### Crystals that contain indium and their effective electron mass, minimum direct gap, density and formation energy

We have now calculated the effective electron mass, minimum direct gap, density and formation energy for 6 crystals that contain indium, using GAM in VASP, and the results are collected in the table.

```
crystal               electron mass (mₑ)  minimum direct gap (eV)  density (g/cm³)  formation energy (eV/atom)
Na2InH4O4F (P4/nmm)                 0.54                     3.13            2.620                     -1.3943
Na2InH4ClO4 (P4/nmm)                0.48                     3.38            2.628                     -1.2845
Na2InH4BrO4 (P4/nmm)                0.43                     3.10            2.949                     -1.2598
Na2InH4IO4 (P4/nmm)                 0.39                     2.87            3.178                     -1.2111
Sc2Al3InN6 (P-3m1)                  0.46                     1.88            4.972                     -0.3917
AlIn4P5 (I-4m2)                     0.12                     1.37            4.263                     -0.0496
```

On the whole, the density follows the formation energy upward, although some crystals may not fit the trend. AlIn4P5 and Sc2Al3InN6 go against this. The formation energy of AlIn4P5 is higher (-0.0496 eV/atom versus -0.3917 eV/atom), but its density, 4.263 g/cm³, is lower than the 4.972 g/cm³ of Sc2Al3InN6. For Na2InH4ClO4 2.628 g/cm³, Na2InH4BrO4 2.949 g/cm³, Na2InH4IO4 3.178 g/cm³, with one element swapped for the next one down the group, the density increases step by step. Sc2Al3InN6 comes out on top for density with 4.972 g/cm³, while Na2InH4O4F sits at the bottom with 2.620 g/cm³.